This page collects estimated Vickers hardness, transverse speed of sound and elastic constant C13 for 12 crystals that contain aluminium. All values come from PBEsol calculations in VASP 6.6.1.

| crystal | structure | estimated Vickers hardness (GPa) | transverse speed of sound (km/s) | C13 (GPa) |
|---|---|---|---|---|
| Al2Ga3InN6 | P-4m2 | 14 | 4.184 | 145.8 |
| GaAlN2 | P3m1 | 17 | 4.881 | 97.6 |
| Al3InAs2N2 | P-4m2 | 7 | 3.238 | 76.7 |
| AlGa2PN2 | P3m1 | 10 | 3.757 | 70.9 |
| Al3AsP2 | I-4m2 | 7 | 3.920 | 62.2 |
| AlIn5P6 | P-4m2 | 5 | 2.769 | 54.9 |
| AlGa2SbP2 | I-4m2 | 6 | 3.104 | 52.7 |
| Al5As2P3 | R3m | 7 | 3.839 | 43.1 |
| Al3As2P | P3m1 | 6 | 3.553 | 40.8 |
| Al2InSb3 | I-4m2 | 4 | 2.328 | 38.2 |
| Al2In3As3P2 | R3m | 5 | 2.692 | 36.7 |
| Al2SbP | P3m1 | 5 | 3.122 | 33.7 |

Most crystals that have a higher elastic constant C13 also show a higher estimated Vickers hardness. One departure is seen for AlIn5P6, whose elastic constant C13 of 54.9 GPa is higher than the 40.8 GPa of Al3As2P, while its estimated Vickers hardness of 5 GPa is lower than the 6 GPa of Al3As2P. Al2InSb3 and Al2SbP likewise go against it. With 38.2 GPa, Al2InSb3 has a higher elastic constant C13 than Al2SbP with 33.7 GPa, yet the estimated Vickers hardness of Al2InSb3 (4 GPa) is lower than that of Al2SbP (5 GPa). The calculations do not establish that each crystal can be made, and a few of them exist only on paper.